Calculations with PBEsol in CP2K 2026.2 gave the band gap and effective electron mass of the 10 crystals that contain oxygen listed here. The crystal structures had been relaxed beforehand with r2SCAN. The mean atomic mass listed for each crystal followed from its formula and was not computed.

| crystal | structure | band gap (eV) | electron mass (mₑ) | mean atomic mass (u) |
|---|---|---|---|---|
| In2O3 | C2/m | 0.8 | 0.14 | 55.53 |
| CaAg2O2 | I4_1/amd | 1.2 | 0.90 | 57.56 |
| Zn2SiSnO6 | P2_1/c | 2.1 | 0.23 | 37.35 |
| RbKNb2O6 | R3m | 2.4 | 0.90 | 40.64 |
| BaSrZr2O6 | Fm-3m | 3.1 | 0.46 | 50.34 |
| KLaHf2O6 | Amm2 | 3.4 | 0.51 | 63.10 |
| BaGaBO4 | Pnma | 3.6 | 0.43 | 40.27 |
| Cs2PO3F | Pnma | 4.4 | 0.43 | 51.97 |
| CsKPO3F | Pnma | 4.7 | 0.51 | 38.57 |
| Si2CO6 | C222 | 5.9 | 0.55 | 18.24 |

Sorting the crystals by effective electron mass left their values of band gap without any clear pattern.